**Crystals of space group P4_2/mnm and their calculated band gaps**

Below are calculated values of the band gaps for 8 crystals of space group P4_2/mnm, obtained with PBE in Quantum ESPRESSO. The mean atomic mass needs no calculation, as it follows from the formula alone.

| crystal | mean atomic mass (u) | band gap (eV) |
|---|---|---|
| SiO2 | 20.03 | 5.1 |
| AlW2 | 131.55 | 0.0 |
| SnO2 | 50.24 | 0.7 |
| Nb2CdSe6 | 85.78 | 0.0 |
| CdO | 64.20 | 0.0 |
| V2Al | 42.96 | 0.0 |
| GeO2 | 34.88 | 1.3 |
| MgTa2O6 | 53.58 | 2.9 |

On the whole, crystals with a higher mean atomic mass tend to have a smaller band gap, although the trend is not without exceptions. MgTa2O6 and V2Al run against this tendency. Although the mean atomic mass of MgTa2O6 is higher, 53.58 u as against 42.96 u, its band gap (2.9 eV) is larger than that of V2Al (0.0 eV). The mean band gap is 2.0 eV among the 5 crystals that contain oxygen and 0.0 eV among those that do not. With PBE, calculated band gaps usually come out smaller than the measured values.